Calculated values of minimum direct gap and ionisation energy for films with (110) faces

The following table collects the calculated minimum direct gap and ionisation energy of 9 films with (110) faces. The calculations were carried out in SIESTA at the PBE+D3(BJ) level.

```
crystal       crystal structure                    film  minimum direct gap (eV)  ionisation energy (eV)
Rb2KCl3(110)                  –  8 Å, Rb at the surface                     4.69                    5.01
KCl(110)                      –   8 Å, K at the surface                     4.54                    5.28
Li2O(110)          antifluorite                  11.5 Å                     3.80                    4.85
KNa2Cl3(110)                  –  8 Å, Na at the surface                     3.51                    5.85
SnC(110)            zinc blende         3.6 Å, H-capped                     3.45                    5.01
CaGeN2(110)               I-42d                   7.7 Å                     1.81                    4.27
InP(110)            zinc blende                   6.2 Å                     1.17                    5.02
AlP(110)            zinc blende                   5.8 Å                     0.59                    5.46
Ba2AgSb(110)            Heusler                  14.8 Å                     0.47                    2.36
```

- The minimum direct gap ranges from 0.47 eV for Ba2AgSb(110) to 4.69 eV for Rb2KCl3(110).
- No systematic dependence of the minimum direct gap on the ionisation energy can be discerned among the crystals listed.
- A mean minimum direct gap of 4.25 eV is found for the 3 crystals that contain potassium, and one of 1.88 eV for the rest.
- With almost equal ionisation energy, at 5.01 eV for Rb2KCl3(110) and 5.02 eV for InP(110), the two crystals differ distinctly in minimum direct gap, at 4.69 eV and 1.17 eV respectively.